Crystals of space group P-6m2 that contain arsenic: Young's modulus and elastic constant C12

The table below lists 14 crystals of space group P-6m2 that contain arsenic with their Young's modulus and elastic constant C12, all calculated with PBEsol in VASP 6.6.1.

| crystal | Young's modulus (GPa) | C12 (GPa) |
|---|---|---|
| NaSr2AsI2 | 29 | 19.50 |
| CsSn2AsBr2 | 33 | 23.03 |
| RbSr2AsBr2 | 35 | 20.39 |
| RbGe2AsBr2 | 42 | 26.27 |
| K2Be2BiAs | 60 | 28.19 |
| BaLiAs | 60 | 22.47 |
| Y4As2Se3 | 61 | 59.16 |
| Na2Be2SbAs | 70 | 36.48 |
| SrLiAs | 70 | 23.91 |
| LaYBe3As4 | 80 | 55.02 |
| Ba2AuPtAs2 | 82 | 67.91 |
| Ni2BiAs | 95 | 100.56 |
| Sr2Au2AsP | 100 | 65.49 |
| Ni2AsP | 153 | 150.58 |

There is a general tendency for the Young's modulus to be higher in crystals whose elastic constant C12 is higher. Compare K2Be2BiAs with SrLiAs. Although the elastic constant C12 of K2Be2BiAs (28.19 GPa) is higher than that of SrLiAs (23.91 GPa), the Young's modulus of K2Be2BiAs (60 GPa) is lower than that of SrLiAs (70 GPa).

The mean elastic constant C12 is 23.23 GPa among the 3 crystals that contain bromine and 57.21 GPa among the rest. For the elastic constant C12, the two extremes are Ni2AsP, at 150.58 GPa, and NaSr2AsI2, at 19.50 GPa.